Calculated substitution energy and change in volume per atom for rhodium-doped crystals

The table below lists the substitution energy and change in volume per atom of 14 rhodium-doped crystals, calculated with MACE-MPA-0 in MACE.

| crystal | crystal structure | defect | substitution energy (eV) | change in volume (%) |
|---|---|---|---|---|
| FeAs2 | Pnnm | Rh-doped, cell of 24 atoms | -0.51 | 2.3 |
| MnCo2Sn | Heusler | Rh-doped, cell of 32 atoms | -0.43 | 1.2 |
| TaCo2 | cubic Laves | Rh-doped, cell of 24 atoms | -0.11 | 1.4 |
| GeTe | R3m | Rh-doped, cell of 32 atoms | 0.32 | -2.8 |
| Mo | bcc | Rh-doped, cell of 32 atoms | 0.69 | -0.2 |
| CoSi2 | fluorite | Rh-doped, cell of 24 atoms | 0.71 | 1.1 |
| SnS | Pnma | Rh-doped, cell of 32 atoms | 1.52 | -4.4 |
| Cu2ZnSnS4 | I-42m | Rh-doped, cell of 32 atoms | 1.68 | -0.4 |
| GaN | wurtzite | Rh-doped, cell of 36 atoms | 4.62 | 1.0 |
| SrTiO3 | I4/mcm | Rh-doped, cell of 40 atoms | 7.54 | 0.3 |
| Si2N2O | Cmc2_1 | Rh-doped, cell of 30 atoms | 7.67 | 1.8 |
| Si3N4 | P6_3/m | Rh-doped, cell of 42 atoms | 7.96 | 1.6 |
| ZrO2 | P2_1/c | Rh-doped, cell of 24 atoms | 9.00 | -0.9 |
| HfO2 | P4_2/nmc | Rh-doped, cell of 24 atoms | 9.69 | 3.1 |

We found no clear connection between the substitution energy and the change in volume per atom of these crystals. The substitution energy was highest for Rh-doped HfO2 (9.69 eV) and lowest for Rh-doped FeAs2 (-0.51 eV). The 4 crystals that contain oxygen had a mean substitution energy of 8.47 eV, the others one of 1.65 eV.